### A comparison of films with (11-20) faces by band gap, electron affinity and ionisation energy

This table contains 9 films with (11-20) faces together with their band gap, electron affinity and ionisation energy. None of the values were taken from elsewhere, since I calculated all of them with HSE06@PBE in GPAW. Before these calculations, I had relaxed the crystal structures with PBEsol.

```
crystal	crystal structure	film	band gap (eV)	electron affinity (eV)	ionisation energy (eV)
MgO2(11-20)	R-3m	6.3 Å	4.416	1.74	6.158
MgO(11-20)	P6_3/mmc	7.0 Å	4.591	2.02	6.609
Li3AgPCl(11-20)	R3m	14.2 Å	2.311	2.61	4.918
SiGe(11-20)	R-3m	5.9 Å, H-capped	2.129	2.96	5.089
MgCdS2(11-20)	P3m1	4.1 Å	3.912	3.25	7.166
Cd2TeSe(11-20)	P3m1	4.4 Å	2.934	3.26	6.191
InAlSb2(11-20)	R3m	4.5 Å	1.802	3.45	5.256
AlBAsN(11-20)	R3m	8.1 Å	1.337	3.85	5.188
KBrF6(11-20)	R-3	7.6 Å	5.218	4.26	9.479
```

The band gap ranges from 1.337 eV for AlBAsN(11-20) to 5.218 eV for KBrF6(11-20). There is a rough trend in the table. The crystals with a higher ionisation energy usually also have a larger band gap. For InAlSb2(11-20) and Li3AgPCl(11-20), the relation is reversed. The ionisation energy of InAlSb2(11-20) is higher (5.256 eV against 4.918 eV), but its band gap is smaller (1.802 eV against 2.311 eV). I split the table into the 3 crystals that contain magnesium and the rest. The first group has a mean band gap of 4.306 eV, the second one of 2.622 eV.